Distance to the site's neighbours and gap between filled and empty levels of point defects in crystals that contain oxygen

Below are 10 point defects in crystals that contain oxygen with their distance to the site's neighbours and gap between filled and empty levels. All values were calculated in the unnamed code at the r2SCAN+rVV10 level.

```
crystal    crystal structure                      defect  mean distance to neighbours (Å)  gap between filled and empty levels (eV)
PbO2                    Pa-3   S-doped, cell of 48 atoms                           2.5350                                      0.08
Y2ZnNiO6                 R-3  Cd-doped, cell of 40 atoms                           2.1974                                      1.39
In2Si2O7                C2/m  Ag-doped, cell of 33 atoms                           2.1886                                      0.70
AlGa3O6                   R3  Sn-doped, cell of 40 atoms                           2.1460                                      0.00
Sc2Ge2O7                C2/m   S-doped, cell of 33 atoms                           2.1093                                      4.19
CrIn2TeO8               Cmmm   F-doped, cell of 24 atoms                           2.0048                                      0.25
AlAgO2                Pna2_1  Zn-doped, cell of 32 atoms                           1.9352                                      0.00
ZnGa2O4               spinel  Co-doped, cell of 28 atoms                           1.9298                                      2.34
CaTiGeO5                C2/c  Ga-doped, cell of 32 atoms                           1.8296                                      0.00
K2BrClO6                 R3m  Se-doped, cell of 40 atoms                           1.6641                                      0.56
```

Sorting by gap between filled and empty levels does not put the distance to the site's neighbours in any recognisable order.